### Volume per atom, band gap and effective hole mass of crystals that contain silicon

The table lists the volume per atom, band gap and effective hole mass of 12 crystals that contain silicon, calculated with r2SCAN+rVV10 in the unnamed code.

<table>
<tr><th>crystal</th><th>volume per atom (Å³)</th><th>band gap (eV)</th><th>hole mass (mₑ)</th></tr>
<tr><td>MgSiO3 (R3c)</td><td>8.32</td><td>6.505</td><td>1.8</td></tr>
<tr><td>SiPS3 (Pc)</td><td>23.33</td><td>1.842</td><td>1.7</td></tr>
<tr><td>Si3GeSn4O16 (Imm2)</td><td>10.03</td><td>2.706</td><td>1.5</td></tr>
<tr><td>Si3GeSn4O16 (Immm)</td><td>9.99</td><td>2.702</td><td>1.4</td></tr>
<tr><td>MgZnSi2N4 (Pc)</td><td>10.38</td><td>4.058</td><td>1.1</td></tr>
<tr><td>Si3N4 (P6_3/m)</td><td>10.37</td><td>4.965</td><td>1.0</td></tr>
<tr><td>ZnSiPbSe4 (I-4)</td><td>28.40</td><td>1.250</td><td>0.7</td></tr>
<tr><td>Si7GeC8 (R3m)</td><td>10.49</td><td>1.683</td><td>0.6</td></tr>
<tr><td>SiS2 (CdI2 type)</td><td>18.32</td><td>1.704</td><td>0.5</td></tr>
<tr><td>SiPbN2 (P3m1)</td><td>15.15</td><td>1.220</td><td>0.5</td></tr>
<tr><td>Al4Si4TeS3 (Pm)</td><td>23.10</td><td>1.386</td><td>0.3</td></tr>
<tr><td>Zn2SiSnP4 (I-4)</td><td>20.51</td><td>1.427</td><td>0.3</td></tr>
</table>

Splitting the table gives a mean effective hole mass of 1.6 mₑ for the 3 crystals that contain oxygen and 0.7 mₑ for all others. Across the table, the band gap tends to be larger in crystals whose effective hole mass is larger. SiPS3 departs from this pattern relative to Si3N4. Its effective hole mass is larger, 1.7 mₑ against 1.0 mₑ, while its band gap is smaller, 1.842 eV against 4.965 eV.